### Density and band gap for a set of crystals of space group Amm2 that contain oxygen

Here are the density and band gap I calculated for 9 crystals of space group Amm2 that contain oxygen, using PBEsol as implemented in VASP 6.6.1. I included the mean atomic mass, though it comes from the formula alone and not from the calculations.

| crystal | density (g/cm³) | mean atomic mass (u) | band gap (eV) |
|---|---|---|---|
| Na4CrSO8 | 2.755 | 21.7 | 2.747 |
| ZnCdS2O8 | 4.323 | 30.8 | 3.144 |
| Cu2SeSO8 | 4.426 | 30.5 | 0.000 |
| ZrHfAl4O10 | 5.041 | 33.6 | 4.841 |
| MgTa2O6 | 5.198 | 53.6 | 3.588 |
| SrSn2PbO6 | 7.746 | 62.8 | 1.542 |
| TaWO5 | 7.813 | 63.5 | 0.000 |
| MgHg3O4 | 8.624 | 86.3 | 0.000 |
| CaGeSnPb5O2 | 9.007 | 129.9 | 0.000 |

The mean atomic mass and the density broadly go together here, so that a higher mean atomic mass usually comes with a higher density. Not every pair fits, though. ZnCdS2O8 has a mean atomic mass of 30.8 u and Cu2SeSO8 one of 30.5 u, so ZnCdS2O8 is the one with the higher mean atomic mass, and still its density of 4.323 g/cm³ is lower than the 4.426 g/cm³ of Cu2SeSO8.

Density is the mean atomic mass divided by the volume per atom. With the mass in u and the volume in Å³, multiplying by 1.6605 gives the density in g/cm³. Of all the crystals in the table, CaGeSnPb5O2 has the highest density, at 9.007 g/cm³, while Na4CrSO8 has the lowest, at 2.755 g/cm³. If you separate out the 3 crystals that contain sulfur, their mean density is 3.835 g/cm³, against 7.238 g/cm³ for the remaining ones.